**Calculation of substitution energy and change in volume per atom for bismuth-doped crystals**

Listed below are the substitution energy and change in volume per atom of 10 bismuth-doped crystals. All values were calculated at the MACE-MPA-0+D3(BJ) level, with MACE used throughout.

| crystal | crystal structure | defect | substitution energy (eV) | change in volume (%) |
|---|---|---|---|---|
| Ga4TeSe2S | P3m1 | Bi-doped, cell of 32 atoms | 1.0 | -0.6 |
| WMo3Te2Se6 | P3m1 | Bi-doped, cell of 36 atoms | 0.9 | -0.1 |
| SbSeI | Pnma | Bi-doped, cell of 24 atoms | 1.0 | 1.3 |
| WMo3Se2S6 | Pmm2 | Bi-doped, cell of 24 atoms | 1.7 | 1.6 |
| Mo4Se3S5 | P3m1 | Bi-doped, cell of 36 atoms | 2.4 | 2.0 |
| MgZnCl4 | C2/m | Bi-doped, +1.6% biaxial strain in the (100) plane, cell of 36 atoms | 3.6 | 2.6 |
| WMoSe2S2 | P-6m2 | Bi-doped, cell of 24 atoms | 5.3 | 4.0 |
| W2SeS3 | C2/m | Bi-doped, cell of 24 atoms | 5.4 | 4.1 |
| WSeS | P-6m2 | Bi-doped, cell of 24 atoms | 4.8 | 4.4 |
| MgGa2O4 | spinel | Bi-doped, cell of 28 atoms | 5.2 | 5.3 |

Where the substitution energy is higher, the change in volume per atom is mostly larger too. A departure from this tendency is seen for Bi-doped WMoSe2S2 and Bi-doped WSeS. Although the substitution energy of Bi-doped WMoSe2S2 (5.3 eV) is higher than that of Bi-doped WSeS (4.8 eV), its change in volume per atom is smaller, at 4.0 % against 4.4 %. For Bi-doped W2SeS3 relative to Bi-doped MgGa2O4, too, the tendency is not observed. With 5.4 eV against 5.2 eV, the substitution energy of Bi-doped W2SeS3 is higher, whereas its change in volume per atom of 4.1 % is smaller than the value of 5.3 % found for Bi-doped MgGa2O4. The extremes of the substitution energy are given by Bi-doped W2SeS3 with 5.4 eV at the upper end and by Bi-doped WMo3Te2Se6 with 0.9 eV at the lower end.

The defects are treated as neutral, and their energies refer to atoms exchanged with the pure elements.